**Crystals of space group P-6m2: mean nearest-neighbour distance, density of states near the Fermi level and formation energy**

We ran PBEsol calculations in GPAW for 7 crystals of space group P-6m2. The table shows the resulting mean nearest-neighbour distance, density of states near the Fermi level and formation energy. Mean atomic masses come from the formulas, not from the calculations.

```
crystal     mean atomic mass (u)  mean nearest-neighbour distance (Å)  DOS within 0.2 eV of the Fermi level (states/eV per atom)  formation energy (eV/atom)
NbMo3N4                       55                                 2.16                                                        0.3                      -0.788
Zn3Ge3B2C2                    46                                 2.08                                                        0.2                       0.666
Sc4HgPb                       98                                 2.94                                                        1.4                      -0.426
Zr3Hf2Ga                     117                                 3.03                                                        0.9                      -0.116
Cu6SeC                        59                                 2.17                                                        0.2                       0.551
Ti2AlAs3                      58                                 2.58                                                        0.5                      -0.614
Ni3Si2                        46                                 2.28                                                        0.4                      -0.513
```

The mean nearest-neighbour distance is largest for Zr3Hf2Ga, with 3.03 Å, and smallest for Zn3Ge3B2C2, with 2.08 Å. Where the mean nearest-neighbour distance is larger, the density of states near the Fermi level is usually higher too. Zr3Hf2Ga and Sc4HgPb break the trend. With 3.03 Å, the mean nearest-neighbour distance of Zr3Hf2Ga is larger than the 2.94 Å of Sc4HgPb. The density of states near the Fermi level of Zr3Hf2Ga is lower, though: 0.9 states/eV per atom against 1.4 states/eV per atom.